Calculations with PBEsol in CP2K 2026.2 give the band gap and effective electron mass of the 8 crystals that contain bismuth listed in the table below. A word on the structures: they were relaxed with PBE before the calculations reported here. The mean atomic mass in the table is not a result of the calculations. It follows directly from the formula.

```
crystal    structure  mean atomic mass (u)  band gap (eV)  electron mass (mₑ)
ScAlBi2O6     P4/mmm                    59            0.6                 0.1
NaBiSeS       Pmn2_1                    86            0.8                 0.3
AgBiO2        Pmc2_1                    87            0.8                 0.4
LuAl2BiO6         R3                    53            2.7                 0.4
Ba2TaBiS6      Fm-3m                    86            1.0                 0.6
Ba2TaBiO6      Fm-3m                    76            2.6                 0.7
LaAlBi2O6         R3                    68            2.7                 0.8
LaScBi2O6         R3                    70            2.9                 1.0
```

Of all the crystals in the table, LaScBi2O6 has the largest band gap, 2.9 eV, and ScAlBi2O6 the smallest, 0.6 eV. On the whole, the effective electron mass is larger where the band gap is larger. This is a tendency, not a strict law. One departure from the rule is found in LuAl2BiO6, whose band gap of 2.7 eV is larger than the 1.0 eV of Ba2TaBiS6, while its effective electron mass of 0.4 mₑ is smaller than the 0.6 mₑ of Ba2TaBiS6. With PBEsol, calculated band gaps tend to come out smaller than the measured values.